The table lists maximum atomic spin moment and formation energy for 8 crystals that contain iron, calculated with PBEsol in Quantum ESPRESSO 7.5. Mean atomic masses are fixed by the formulas and need no calculation.

| crystal | structure | max. spin moment of an atom (μB) | formation energy (eV/atom) | mean atomic mass (u) |
|---|---|---|---|---|
| Li2MnFeO4 | P2 | 3.40 | -1.76 | 23.6 |
| Fe3CoB4 | Pmn2_1 | 1.25 | -0.43 | 33.7 |
| TaNbFe2O8 | Imm2 | 3.77 | -2.13 | 42.8 |
| Fe3Co6Si2Ge | P-3m1 | 2.76 | -0.31 | 54.2 |
| Mn6Ga2Fe6AsP | I-42m | 2.05 | -0.12 | 56.9 |
| Fe3CoNi | R3m | 2.39 | 0.10 | 57.0 |
| FeCoPt | I4mm | 2.77 | -0.06 | 103.3 |
| MnFe7Pt8 | Cmmm | 3.37 | -0.22 | 125.4 |

Formation energy ranges from -2.13 eV/atom for TaNbFe2O8 to 0.10 eV/atom for Fe3CoNi. By and large, the crystals with the higher mean atomic mass are also those with the higher formation energy. Compare MnFe7Pt8 with Fe3CoNi. With 125.4 u, MnFe7Pt8 has the higher mean atomic mass (against 57.0 u), yet its formation energy of -0.22 eV/atom is lower than the 0.10 eV/atom of Fe3CoNi. Averaged over the 4 crystals that contain cobalt, the formation energy is -0.17 eV/atom. Over the remaining crystals it is -1.06 eV/atom.